### Computed maximum atomic spin moments of crystals that contain copper

Using VASP with r2SCAN, we calculated the maximum atomic spin moments of 17 crystals that contain copper. Here are the numbers. The mean atomic mass is not a calculated result. It follows directly from the formula.

```
crystal,max. spin moment of an atom (μB),mean atomic mass (u)
SmGa3Cu (I-4m2),5.331,84.61
MnCu2SnTe4 (I-42m),4.332,101.39
MnCu2GeTe4 (I-42m),4.331,95.63
FeCu3 (Fm-3m),3.086,61.62
Ba2CoCu2Se2O2 (I4/mmm),2.469,72.29
Al7CoCu4Ir4 (Cmm2),2.248,79.43
CoNiCu4Ag2 (Pm),2.077,73.44
Co2NiCu3 (P-3m1),1.919,61.20
Co2Cu2Ag (R-3m),1.900,70.57
CoCu8 (I4/mmm),1.836,63.03
Ti2AlCu (P4/mmm),0.702,46.57
TiCu3O4 (P2/m),0.616,37.81
MgCu3O4 (Amm2),0.610,34.87
Na4CuO3 (Cc),0.518,25.44
Zn2Ni5Cu (I4/mmm),0.495,60.97
Cu3BiO4 (I-42m),0.338,57.95
HfAl2Cu2SnO8 (Imm2),0.199,43.30
```

The largest maximum atomic spin moment in the table belongs to SmGa3Cu (5.331 μB), and the smallest to HfAl2Cu2SnO8 (0.199 μB). The maximum atomic spin moment and the mean atomic mass mostly move together here. A crystal with a larger maximum atomic spin moment usually also has a higher mean atomic mass. One exception is FeCu3 compared with CoNiCu4Ag2: FeCu3 has the larger maximum atomic spin moment of the two (3.086 μB against 2.077 μB), yet its mean atomic mass is lower (61.62 u against 73.44 u). The same happens with TiCu3O4 and Zn2Ni5Cu. The maximum atomic spin moment of TiCu3O4, at 0.616 μB, is larger than the 0.495 μB of Zn2Ni5Cu, but the mean atomic mass of TiCu3O4 is lower, at 37.81 u against 60.97 u. If we take only the 6 crystals that contain oxygen, the mean maximum atomic spin moment is 0.792 μB. For the rest it is 2.569 μB.

Keep in mind that these calculations say nothing about whether each crystal can actually be made. Some are known only on paper.